I calculated the lattice thermal conductivity at 300 K and volume per atom of 6 crystals that contain tellurium with PET-OMAD-S+D3(BJ), using UPET 0.3.1, and collected the results in the following table. Unlike the other columns, the mean atomic mass did not come from the calculations, since it follows from the formula alone.

| crystal | structure | mean atomic mass (u) | lattice thermal conductivity at 300 K (W/(m K)) | volume per atom (Å³) |
|---|---|---|---|---|
| Be4TeSe3 | P-43m | 50.07 | 62.8 | 17.56 |
| Be2TeSe | P-4m2 | 56.15 | 66.8 | 18.77 |
| Be4Te3Se | P-43m | 62.23 | 57.1 | 20.02 |
| BeTe | zinc blende | 68.31 | 98.7 | 21.31 |
| ZnTe | zinc blende | 96.49 | 20.8 | 26.97 |
| ZnCd2Te3 | I-4m2 | 112.17 | 4.1 | 30.87 |

Every crystal held the same place in the ranking by mean atomic mass as in the ranking by volume per atom. Splitting the table into the 3 crystals that contain selenium and the rest gave a mean volume per atom of 18.78 Å³ for the first group and 26.38 Å³ for the second. The volume per atom ranged from 17.56 Å³ for Be4TeSe3 to 30.87 Å³ for ZnCd2Te3.